# Change in volume per atom and distance to the site's neighbours of point defects in crystals that contain arsenic

The table lists the change in volume per atom and distance to the site's neighbours of 13 point defects in crystals that contain arsenic, all calculated with PET-OMat-S in UPET.

| crystal | crystal structure | defect | change in volume (%) | mean distance to neighbours (Å) |
|---|---|---|---|---|
| Al5InAs6 | Cm | Si-doped, cell of 24 atoms | -0.319 | 2.4344 |
| Al5As2P3 | R3m | Ga-doped, cell of 30 atoms | 0.018 | 2.4375 |
| Mn3CuAs2 | P4mm | 12.5% P | -1.342 | 2.4452 |
| AlGa5SbAs5 | P3m1 | 5% Ge | -0.009 | 2.4504 |
| AlIn4As2P3 | R3m | 16.7% C | -2.336 | 2.5159 |
| CdSiAs2 | I-42d | Au-doped, cell of 40 atoms | -0.618 | 2.5684 |
| Ga4In2As3P3 | P3m1 | Sn-doped, cell of 36 atoms | 0.265 | 2.6139 |
| AlIn4As5 | R3m | 20% Si | -0.942 | 2.6546 |
| GaIn5As6 | Pm | 8.33% Se | 0.948 | 2.7692 |
| CdGeAs2 | I-42d | Bi-doped, cell of 40 atoms | 2.154 | 2.7864 |
| CdSnAs2 | I-42d | Bi-doped, cell of 32 atoms | 1.239 | 2.8119 |
| LaSb2As3 | Amm2 | 8.33% Sn, +1.5% biaxial strain in the (10-10) plane | 1.186 | 3.0733 |
| Sr4As2O | I4/mmm | Te-doped, cell of 35 atoms | 1.242 | 3.5087 |

The largest change in volume per atom belongs to Bi-doped CdGeAs2 (2.154 %) and the smallest to AlIn4As2P3 with 16.7% C (-2.336 %). On the whole, the change in volume per atom is larger where the distance to the site's neighbours is larger. AlIn4As2P3 with 16.7% C and Si-doped Al5InAs6 do not fit the pattern. With 2.5159 Å, AlIn4As2P3 with 16.7% C has a larger distance to the site's neighbours than Si-doped Al5InAs6 with 2.4344 Å, yet the change in volume per atom of AlIn4As2P3 with 16.7% C (-2.336 %) is smaller than that of Si-doped Al5InAs6 (-0.319 %). A mean change in volume per atom of -0.718 % is found for the 5 crystals that contain aluminium, and of 0.634 % for the rest.